# Density of states near the Fermi level, longitudinal speed of sound and elastic constant C44 of crystals of space group I4mm

Using VASP with PBEsol, we computed the density of states near the Fermi level, longitudinal speed of sound and elastic constant C44 of 15 crystals of space group I4mm. The table gives the values.

```
crystal	DOS within 0.2 eV of the Fermi level (states/eV per atom)	longitudinal speed of sound (km/s)	C44 (GPa)
YZnPt	0.4	3.8	30
YNbPd	0.9	4.2	49
TaWGe	0.7	4.7	60
ZrIrSi3	0.4	5.2	31
CoNiPt	1.1	5.3	147
VWGe	0.9	5.4	76
CaIrSi3	0.4	5.4	53
TiWGe	0.5	5.5	100
AlWMo	0.8	5.6	94
Hf2NbCN2	0.3	6.7	139
AlFeMo	0.7	6.9	160
YVAl6	0.4	7.2	78
HfTi2C2N	0.3	8.1	188
Zr2NbCN2	0.3	8.2	135
ZrTiVN3	0.6	8.7	119
```

Crystals with a higher elastic constant C44 mostly had a higher longitudinal speed of sound as well, though not in every case. Comparing CoNiPt with YVAl6 gave an exception. CoNiPt had a higher elastic constant C44, 147 GPa against 78 GPa, and still a longitudinal speed of sound that was lower, 5.3 km/s against 7.2 km/s. The longitudinal speed of sound was highest for ZrTiVN3 (8.7 km/s) and lowest for YZnPt (3.8 km/s).